Below are 8 crystals that contain barium. Their elastic constant C12, maximum zone-centre phonon frequency without LO shift and elastic constant C13 come from calculations with PET-OMat-S, run in UPET 0.3.1.

| crystal | C12 (GPa) | max. phonon at Γ, no LO shift (cm⁻¹) | C13 (GPa) |
|---|---|---|---|
| BaPd2Bi2 (P4/mmm) | 21.82 | 153 | 43.0 |
| BaHfCCl (R3m) | 47.28 | 501 | 26.8 |
| BaSi2 (P-3m1) | 30.82 | 388 | 35.6 |
| BaCaSi4 (P-3m1) | 43.10 | 414 | 29.6 |
| BaSrIn4Bi4 (P-3m1) | 22.07 | 156 | 17.5 |
| BaLu2Zr (P-6m2) | 32.69 | 146 | 16.3 |
| Ba2NbInO6 (P4/mmm) | 83.82 | 694 | 76.4 |
| BaNiCu2 (R3m) | 50.96 | 231 | 21.6 |

The maximum zone-centre phonon frequency without LO shift and the elastic constant C12 tend to move together. A crystal with a higher maximum zone-centre phonon frequency without LO shift usually has a higher elastic constant C12 as well. The tendency does not hold everywhere. Take BaCaSi4 and BaNiCu2. The maximum zone-centre phonon frequency without LO shift of BaCaSi4 is 414 cm⁻¹ and that of BaNiCu2 is 231 cm⁻¹, so BaCaSi4 has the higher maximum zone-centre phonon frequency without LO shift. Even so, the elastic constant C12 of BaCaSi4 is lower than that of BaNiCu2, 43.10 GPa compared with 50.96 GPa.

BaSrIn4Bi4 and BaLu2Zr also go against the tendency. With 156 cm⁻¹, the maximum zone-centre phonon frequency without LO shift of BaSrIn4Bi4 is higher than the 146 cm⁻¹ of BaLu2Zr. Its elastic constant C12, however, is lower, at 22.07 GPa compared with 32.69 GPa. The highest maximum zone-centre phonon frequency without LO shift in this set belongs to Ba2NbInO6, and the lowest maximum zone-centre phonon frequency without LO shift belongs to BaLu2Zr. Their values are 694 cm⁻¹ and 146 cm⁻¹.